**Results for films that contain tin: work function and mean nearest-neighbour distance**

Below are the calculated work function and mean nearest-neighbour distance of 11 films that contain tin. The calculations used LDA as implemented in VASP.

```
crystal	crystal structure	film	work function (eV)	mean nearest-neighbour distance (Å)
Sc2Ni2Sn(100)	P4/mbm	7.0 Å	3.7	2.51
Ni3Sn4(001)	C2/m	14.9 Å	4.6	2.52
LiAuSn2(10-10)	P-3m1	3.7 Å	4.4	2.62
CuAuSn2(010)	Pnnm	14.4 Å	4.6	2.63
Mg2AgSn3(100)	–	11 Å, Ag at the surface	4.6	2.81
In4Au3Sn2(111)	–	11 Å, Sn at the surface	4.5	2.82
AuSn2(111)	fluorite	7.7 Å	4.2	2.82
MgSn(100)	–	11 Å, Mg at the surface	4.0	2.90
Sn2Pb5Se7(110)	–	15 Å, Sn at the surface	4.9	2.91
CaMg2Sn3(100)	–	11 Å, Ca at the surface	2.9	2.92
Mg3Sn(0001)	P6_3/mmc	10.3 Å	3.8	3.06
```

No clear connection between work function and mean nearest-neighbour distance can be seen among these crystals. The work function ranges from 2.9 eV for CaMg2Sn3(100) to 4.9 eV for Sn2Pb5Se7(110).